The table lists the calculated band gap, electron affinity and ionisation energy of 13 films with (110) faces. All values were obtained with r2SCAN+D3(BJ) in VASP. The structures used here come from a prior relaxation with r2SCAN.

```
crystal,crystal structure,film,band gap (eV),electron affinity (eV),ionisation energy (eV)
BaO2(110),I4/mmm,16.0 Å,2.72,0.621,3.3
Na3Sb(110),Fm-3m,10.7 Å,0.68,2.682,3.4
Mg2Si(110),antifluorite,4.5 Å,0.85,3.035,3.9
NaH(110),rock salt,10.2 Å,3.46,0.889,4.4
CsTlICl(110),P4mm,3.4 Å,3.28,1.835,5.1
InAs(110),zinc blende,8.6 Å,1.15,3.992,5.1
CuCl(110),zinc blende,5.6 Å,1.78,3.716,5.5
CsKF2(110),P4/mmm,11.4 Å,5.23,0.302,5.5
AlAs(110),zinc blende,10.0 Å,1.17,4.445,5.6
AlN(110),zinc blende,12.4 Å,3.25,2.587,5.8
Li2SiO3(110),Cmc2_1,9.3 Å,4.94,1.037,6.0
SnSeS(110),Imma,10.6 Å,0.85,5.195,6.0
Na3BrCl2(110),I4/mmm,5.7 Å,5.65,1.347,7.0
```

Crystals with a larger electron affinity tend to have a smaller band gap. Compared with Na3Sb(110), AlAs(110) has a larger electron affinity (4.445 eV against 2.682 eV) but a band gap that is larger (1.17 eV against 0.68 eV). This pair runs against the tendency. Na3BrCl2(110) shows the largest band gap in the table, 5.65 eV. The smallest band gap, 0.68 eV, belongs to Na3Sb(110).